Crystals of space group Imm2: mean nearest-neighbour distance, band gap and formation energy

The table lists the mean nearest-neighbour distance, band gap and formation energy of 11 crystals of space group Imm2, calculated with LDA in VASP 6.6.1. The mean atomic mass is not a result of the calculations but follows directly from the chemical formula.

| crystal | mean nearest-neighbour distance (Å) | band gap (eV) | mean atomic mass (u) | formation energy (eV/atom) |
|---|---|---|---|---|
| HfTiV2O8 | 1.8874 | 0.0 | 38.0 | -3.18 |
| Ge3C | 2.0142 | 0.0 | 57.5 | 0.44 |
| SrCaPb2O6 | 2.1934 | 0.6 | 63.8 | -2.09 |
| CoNiOsSi6 | 2.3123 | 0.0 | 52.9 | -0.44 |
| Ge9Sn | 2.4642 | 0.0 | 77.2 | 0.02 |
| Si2GeSn2 | 2.4930 | 0.0 | 73.2 | 0.13 |
| Al4GaSb5 | 2.6432 | 0.9 | 78.6 | -0.13 |
| Sc2GeTe2Se2 | 2.6750 | 0.2 | 82.2 | -0.99 |
| GaIn2Sb3 | 2.6838 | 0.0 | 110.8 | -0.09 |
| Zn3Pb2Te4Se | 2.6991 | 0.0 | 120.0 | -0.26 |
| Pb4TeSe3 | 2.9332 | 0.7 | 149.2 | -0.33 |

Mean atomic mass and mean nearest-neighbour distance are positively correlated in this set: crystals whose mean atomic mass is higher mostly have a larger mean nearest-neighbour distance. Ge3C and CoNiOsSi6 run counter to this tendency. With 57.5 u, Ge3C has a higher mean atomic mass than CoNiOsSi6 with 52.9 u, but a smaller mean nearest-neighbour distance: 2.0142 Å compared with 2.3123 Å. The mean nearest-neighbour distance ranges from 1.8874 Å for HfTiV2O8 to 2.9332 Å for Pb4TeSe3.